## Results for point defects in crystals that contain platinum: defect formation energy, maximum shift of a host atom, density of states near the Fermi level and outward shift of the neighbours

For each of 8 point defects in crystals that contain platinum, we calculated the defect formation energy, maximum shift of a host atom, density of states near the Fermi level and outward shift of the neighbours with r2SCAN, using the unnamed plane-wave code, and the results are collected in the table below.

| crystal | crystal structure | defect | defect formation energy (eV) | max. shift of a host atom (Å) | DOS within 0.4 eV of the Fermi level (states/eV per atom) | mean outward shift of neighbours (Å) |
|---|---|---|---|---|---|---|
| MnPt8 | I4/mmm | Pt vacancy (next to 2 Mn and 10 Pt), cell of 26 atoms | 0.729 | 0.077 | 1.014 | -0.06 |
| GaPt5P | P4/mmm | Ga-on-Pt antisite (11-fold site), cell of 28 atoms | 0.698 | 0.316 | 0.314 | 0.21 |
| Pt4Os | R-3m | Os vacancy, cell of 34 atoms | 1.058 | 0.125 | 1.082 | -0.01 |
| Al2NiPt | I4/mmm | Ni-on-Al antisite (site 2 of 2), cell of 32 atoms | 1.369 | 0.047 | 0.447 | -0.01 |
| La8Pt5Ir | I-4 | La vacancy (next to 3 Pt), cell of 27 atoms | 2.065 | 0.568 | 0.736 | 0.28 |
| ThPt2 | cubic Laves | Th-on-Pt antisite, cell of 24 atoms | 5.826 | 0.179 | 0.778 | 0.04 |
| Ta8Pt | I4/mmm | Pt-on-Ta antisite (8-fold site), cell of 27 atoms | 1.300 | 0.100 | 0.802 | 0.02 |
| Be12Pt | I4/mmm | Be vacancy (site 1 of 3), cell of 51 atoms | 0.067 | 0.314 | 0.137 | -0.01 |

At one end of the range is the La vacancy in La8Pt5Ir, whose outward shift of the neighbours is largest in the table at 0.28 Å, and at the other end is the Pt vacancy in MnPt8, whose outward shift of the neighbours is smallest, at -0.06 Å. A larger maximum shift of a host atom and a larger outward shift of the neighbours tend to go together in these crystals, even if not every crystal fits the pattern. One exception is worth pointing out: the Be vacancy in Be12Pt has a larger maximum shift of a host atom than the Pt-on-Ta antisite in Ta8Pt (0.314 Å against 0.100 Å), but its outward shift of the neighbours is smaller, -0.01 Å compared with 0.02 Å. The defects are taken as neutral. Their energies are given for atoms exchanged with the pure elements.